Calculations with r2SCAN in VASP 6.6.1 give the density and volume per atom of the 8 crystals of space group I4mm shown in the table. The mean atomic mass is not a calculated result but follows from the chemical formula.

\begin{tabular}{lrrr}
\hline
crystal & density (g/cm³) & volume per atom (Å³) & mean atomic mass (u) \\
\hline
Ba4Ti3SnS12 & 4.23 & 23.5 & 59.8 \\
Zr3HfSi4Se4 & 6.41 & 19.0 & 73.4 \\
WSnO5 & 4.87 & 18.6 & 54.6 \\
WGeO5 & 4.95 & 16.1 & 48.1 \\
WSiO5 & 4.70 & 14.7 & 41.7 \\
Al3RuW & 8.53 & 14.2 & 73.2 \\
ZrCr2CN2 & 6.24 & 10.4 & 39.2 \\
Ti7C3N4 & 5.18 & 9.8 & 30.5 \\
\hline
\end{tabular}

In most cases the volume per atom is larger where the mean atomic mass is higher. The tendency does not hold for Al3RuW and WSnO5: the mean atomic mass of Al3RuW is higher (73.2 u against 54.6 u), while its volume per atom is smaller (14.2 Å³ against 18.6 Å³). The volume per atom increases steadily down the group: WSiO5 14.7 Å³, WGeO5 16.1 Å³, WSnO5 18.6 Å³.

Such calculations leave open whether every one of these crystals can be made, and some are known only on paper.